## Maximum shift of a host atom and outward shift of the neighbours of point defects in crystals that contain sulfur

The following table holds 6 point defects in crystals that contain sulfur. For each of them the maximum shift of a host atom and outward shift of the neighbours were calculated with PET-OMat-S+D3(BJ), and the program used was UPET 0.3.1.

| crystal | crystal structure | defect | max. shift of a host atom (Å) | mean outward shift of neighbours (Å) |
|---|---|---|---|---|
| Bi4Te3S3 | R3m | S-on-Te antisite (site 2 of 3), cell of 30 atoms | 0.08 | -0.078 |
| MgZn2S3 | P3m1 | Mg vacancy (site 1 of 2), cell of 35 atoms | 0.14 | -0.134 |
| ZnS | P3m1 | Zn vacancy (site 1 of 8), cell of 47 atoms | 0.16 | -0.109 |
| ZrHfS4 | P-3m1 | S vacancy (site 3 of 4), cell of 35 atoms | 0.30 | 0.285 |
| HfSn2SeS5 | P3m1 | S vacancy (site 2 of 5), cell of 35 atoms | 0.71 | 0.018 |
| InS | P-6m2 | In vacancy (site 2 of 2), +3% biaxial strain in the (0001) plane, cell of 31 atoms | 1.23 | 0.133 |

The maximum shift of a host atom ranges from 0.08 Å for the S-on-Te antisite in Bi4Te3S3 up to 1.23 Å for the In vacancy in InS. Crystals with a larger maximum shift of a host atom mostly have a larger outward shift of the neighbours as well. The Mg vacancy in MgZn2S3 and the S-on-Te antisite in Bi4Te3S3 go against this. Although the Mg vacancy in MgZn2S3 has the larger maximum shift of a host atom of the two (0.14 Å and 0.08 Å), its outward shift of the neighbours of -0.134 Å is smaller than the -0.078 Å of the S-on-Te antisite in Bi4Te3S3.